The table below gives minimum direct gap, ionisation energy and electron affinity for 8 films with (010) faces, calculated with HSE06@PBE using GPAW. Before these calculations, all structures had been relaxed with r2SCAN.

<table>
<tr><th>crystal</th><th>crystal structure</th><th>film</th><th>minimum direct gap (eV)</th><th>ionisation energy (eV)</th><th>electron affinity (eV)</th></tr>
<tr><td>SiGeO4(010)</td><td>Cmmm</td><td>6.1 Å</td><td>4.5</td><td>9.31</td><td>4.795</td></tr>
<tr><td>Ga3InAs2P2(010)</td><td>Cm</td><td>6.0 Å</td><td>1.3</td><td>5.57</td><td>4.548</td></tr>
<tr><td>Ge2TeSe(010)</td><td>Cm</td><td>10.1 Å</td><td>1.4</td><td>5.13</td><td>3.965</td></tr>
<tr><td>BiSeI(010)</td><td>Pnma</td><td>6.3 Å</td><td>2.2</td><td>6.08</td><td>3.895</td></tr>
<tr><td>Ag4TeSe(010)</td><td>Pc</td><td>4.3 Å</td><td>2.2</td><td>5.67</td><td>3.644</td></tr>
<tr><td>LaTaO4(010)</td><td>P2/c</td><td>17.0 Å</td><td>6.0</td><td>7.89</td><td>1.975</td></tr>
<tr><td>BaSnS2(010)</td><td>P2_1/c</td><td>18.7 Å</td><td>2.6</td><td>4.30</td><td>1.777</td></tr>
<tr><td>CaF2(010)</td><td>Pmc2_1</td><td>8.3 Å</td><td>8.0</td><td>9.71</td><td>1.743</td></tr>
</table>

Of the crystals listed, CaF2(010) has the largest minimum direct gap (8.0 eV) and Ga3InAs2P2(010) the smallest (1.3 eV). As a rule, the ionisation energy is higher where the minimum direct gap is larger. This is a tendency, not a strict law.

BaSnS2(010) and Ga3InAs2P2(010) go against this tendency. BaSnS2(010) has the larger minimum direct gap of the two (2.6 eV against 1.3 eV), yet its ionisation energy (4.30 eV) is lower than that of Ga3InAs2P2(010) (5.57 eV). On average, the minimum direct gap is 1.9 eV for the 3 crystals that contain selenium, and 4.5 eV for the rest.